For 18 crystals of space group Imm2 I computed the density, formation energy and volume per atom using r2SCAN as implemented in VASP 6.6.1. The values are collected below.

| crystal | density (g/cm³) | formation energy (eV/atom) | volume per atom (Å³) |
|---|---|---|---|
| Ga2InSb2As | 5.5 | −0.2893 | 28.672 |
| Ga3Sb2P | 5.2 | −0.2869 | 25.668 |
| AlGaInAs3 | 4.9 | −0.4745 | 24.589 |
| Si7GeSn2 | 3.7 | 0.1069 | 22.966 |
| Si3Ge2O10 | 1.9 | −2.4857 | 22.612 |
| AlGa2As2P | 4.4 | −0.5353 | 21.943 |
| In4Cu4SeS7 | 4.9 | −0.6328 | 21.608 |
| GePb5C4 | 9.2 | 1.2081 | 20.972 |
| Hf3Si3P8 | 5.2 | −0.3845 | 19.904 |
| Si2Ge2PbC | 5.9 | 0.2758 | 19.863 |
| ScHfV2W2 | 11.1 | 0.0371 | 17.285 |
| Zr8Te3SeN8 | 6.6 | −1.7463 | 16.418 |
| B3SbAsP | 5.0 | 0.0113 | 14.357 |
| CoNiIrSi6 | 6.5 | −0.4591 | 13.496 |
| TiRuMo2N2 | 8.7 | −0.5565 | 11.777 |
| ZrHf3TiN5 | 11.0 | −1.9711 | 11.282 |
| Hf2TiNb2C2N3 | 9.8 | −1.3952 | 11.115 |
| NbMoN2 | 8.6 | −0.9322 | 10.470 |

I see the density and the volume per atom moving in opposite directions in most cases: a crystal with a higher density usually has a smaller volume per atom. An exception I find is Ga2InSb2As, whose density (5.5 g/cm³) is higher than that of AlGa2As2P (4.4 g/cm³) while its volume per atom (28.672 Å³) is larger than that of AlGa2As2P (21.943 Å³).

Ga2InSb2As has the larger volume per atom of the two and is still denser than AlGa2As2P. The reason is that its atoms are heavier on average: 95 u against 58 u. I see the same kind of exception for GePb5C4 and B3SbAsP. With 9.2 g/cm³, GePb5C4 has a higher density than B3SbAsP with 5.0 g/cm³, but its volume per atom of 20.972 Å³ is larger than the 14.357 Å³ of B3SbAsP. GePb5C4 is denser than B3SbAsP despite its larger volume per atom, because its atoms weigh more on average (116 u against 43 u). For the 3 entries that contain titanium, the mean density comes to 9.8 g/cm³, compared with 5.9 g/cm³ for all others.